Calculated work function and mean nearest-neighbour distance for films with (10-10) faces

Below are work function and mean nearest-neighbour distance of 16 films with (10-10) faces. All values come from PBEsol calculations run in VASP 6.6.1.

| crystal | crystal structure | film | work function (eV) | mean nearest-neighbour distance (Å) |
|---|---|---|---|---|
| InAgO2(10-10) | R-3m | 3.8 Å | 5.308 | 2.0504 |
| Re2N(10-10) | P6_3/mmc | 4.9 Å | 4.985 | 2.0819 |
| Al3Pt2(10-10) | – | 11 Å, Al at the surface | 4.788 | 2.4810 |
| Hf3Ta(10-10) | – | 11 Å, Ta at the surface | 4.782 | 2.9030 |
| Hf3W(10-10) | – | 11 Å, W at the surface | 4.715 | 2.8311 |
| Ta2NbN3(10-10) | – | 14 Å, N at the surface | 4.689 | 2.0464 |
| AgAu2Sn(10-10) | – | 8 Å, Ag at the surface | 4.554 | 2.6997 |
| Tc(10-10) | hcp | 9.4 Å | 4.521 | 2.6386 |
| Zr(10-10) | hcp | 8.3 Å | 4.465 | 3.0037 |
| VBe2(10-10) | P6_3/mmc | 3.8 Å | 4.462 | 2.1255 |
| CoSn(10-10) | P6/mmm | 6.0 Å | 4.398 | 2.5076 |
| Hf3Ti(10-10) | – | 11 Å, Ti at the surface | 4.189 | 2.9852 |
| Al(10-10) | hcp | 12.3 Å | 4.068 | 2.7952 |
| NbMo2(10-10) | – | 12 Å, Mo at the surface | 4.037 | 2.6145 |
| HfTiN2(10-10) | P-3m1 | 5.3 Å | 4.016 | 2.0779 |
| ScInN2(10-10) | R-3m | 4.7 Å | 3.660 | 2.0973 |

InAgO2(10-10) has the largest work function (5.308 eV), ScInN2(10-10) the smallest (3.660 eV). The mean nearest-neighbour distance and the work function show no clear relation in this table. The mean nearest-neighbour distance of InAgO2(10-10) is 2.0504 Å, that of HfTiN2(10-10) is 2.0779 Å, nearly the same. The work function is 5.308 eV for InAgO2(10-10) but 4.016 eV for HfTiN2(10-10).